## Point defects in crystals that contain oxygen and their calculated gap between filled and empty levels and maximum atomic spin moment

For 15 point defects in crystals that contain oxygen, the gap between filled and empty levels and maximum atomic spin moment given here were obtained from HSE06@PBE calculations carried out with GPAW 26.7.0. The geometries were taken from an earlier relaxation with PBEsol.

| crystal | crystal structure | defect | gap between filled and empty levels (eV) | max. spin moment of an atom (μB) |
|---|---|---|---|---|
| Ta2O5 | Cmmm | N-doped, cell of 28 atoms | 2.10 | 0.265 |
| SnSiO4 | P2_1 | P-doped, cell of 24 atoms | 2.41 | 0.326 |
| LaBiO3 | R3c | Pb-doped, cell of 30 atoms | 0.84 | 0.184 |
| AlGaO3 | R32 | N-doped, cell of 40 atoms | 2.54 | 0.264 |
| ZrSiO4 | I4_1/a | 12.5% N | 2.67 | 0.271 |
| K2HgO2 | I4/mmm | Sb-doped, cell of 25 atoms | 1.28 | 0.173 |
| BPO4 | I-4 | P vacancy, cell of 29 atoms | 1.79 | 0.118 |
| In2Si2O7 | C2/m | 4.76% N | 2.45 | 0.265 |
| LaNbO4 | C2/c | Nb interstitial, cell of 25 atoms | 0.95 | 0.344 |
| Y2Si2O7 | C2/m | Si vacancy, cell of 32 atoms | 2.06 | 0.595 |
| SiO2 | P4_2/mnm | F interstitial, cell of 25 atoms | 3.35 | 0.381 |
| Zr3HfO8 | P-42m | Zr vacancy (4-fold site), cell of 23 atoms | 1.55 | 0.409 |
| Si2N2O | Cmc2_1 | As-doped, cell of 30 atoms | 1.88 | 0.304 |
| SiGeN2O | P2_1 | 12.5% S | 1.26 | 0.193 |
| CsHSO4 | P2_1/c | F-doped, cell of 28 atoms | 2.80 | 0.242 |

Of all the crystals in the table, the F interstitial in SiO2 shows the largest gap between filled and empty levels (3.35 eV) and Pb-doped LaBiO3 the smallest (0.84 eV). Within this set, knowing the maximum atomic spin moment of a crystal says little about its gap between filled and empty levels.